Crystals of space group P4/nmm that contain chlorine: mean nearest-neighbour distance and density from calculation

The table lists the calculated mean nearest-neighbour distance and density of 12 crystals of space group P4/nmm that contain chlorine, obtained at the PET-OMat-S level with UPET. The average atomic mass came from the formula alone, not from the calculations.

| crystal | mean nearest-neighbour distance (Å) | mean atomic mass (u) | density (g/cm³) |
|---|---|---|---|
| LaTeCl | 3.124 | 100.65 | 5.804 |
| PrClO | 2.623 | 64.12 | 5.516 |
| ZrBrCl | 2.848 | 68.86 | 4.772 |
| YClO | 2.533 | 46.79 | 4.535 |
| BaClF | 2.877 | 63.93 | 4.365 |
| CrBrCl | 2.792 | 55.78 | 4.069 |
| TiBrCl | 2.799 | 54.41 | 3.967 |
| SrClF | 2.721 | 47.36 | 3.845 |
| SrHCl | 2.701 | 41.36 | 3.435 |
| CsLiBrCl | 2.725 | 63.80 | 3.271 |
| CsLiCl2 | 2.709 | 52.69 | 2.963 |
| CaClF | 2.579 | 31.51 | 2.961 |

Where the mean atomic mass was higher, the density was usually higher too. Not every pair followed this tendency. CsLiBrCl had the higher mean atomic mass (63.80 u against 46.79 u for YClO), yet its density was lower: 3.271 g/cm³ against 4.535 g/cm³. The lower density of CsLiBrCl came entirely from how much room its atoms took up: 32.390 Å³ per atom, while YClO needed only 17.131 Å³. That outweighed the heavier atoms of CsLiBrCl, because density is mean atomic mass divided by volume per atom.